Listed here are 16 crystals of three elements together with their band gaps. The calculations used HSEsol as implemented in VASP 6.6.1. The structures used here had earlier been relaxed with PBE. Only the mean atomic mass is not calculated. It is fixed by the formula.

| crystal | structure | mean atomic mass (u) | band gap (eV) |
|---|---|---|---|
| CaPtF6 | R-3 | 43.6 | 4.702 |
| CdPtF6 | R-3 | 52.7 | 4.134 |
| SrHfO3 | cubic perovskite | 62.8 | 5.137 |
| MgSnO2 | P4/nmm | 43.8 | 2.855 |
| MgSiAs2 | P3m1 | 50.6 | 0.000 |
| Sc4AlN5 | R-3m | 27.7 | 0.919 |
| Hf3TiO8 | P-4m2 | 59.3 | 3.784 |
| Sb2Te2Se | Cm | 115.5 | 0.341 |
| CaSnO3 | R-3 | 41.4 | 4.357 |
| LiMgN | half-Heusler | 15.1 | 3.423 |
| LaYO3 | P3m1 | 55.2 | 5.466 |
| Al4AsP3 | I2_12_12_1 | 34.5 | 2.136 |
| HfPtGe | half-Heusler | 148.7 | 1.484 |
| SrTiO3 | cubic perovskite | 36.7 | 3.178 |
| ZrTiO4 | Pc | 33.8 | 4.449 |
| HfTiO4 | Pmma | 48.4 | 5.322 |

Band gap ranges from 0.000 eV for MgSiAs2 up to 5.466 eV for LaYO3. Sorting the table by mean atomic mass leaves the band gap without any clear pattern. Split by whether they contain oxygen, the crystals differ in mean band gap: 4.319 eV for those 8, 2.142 eV for the others.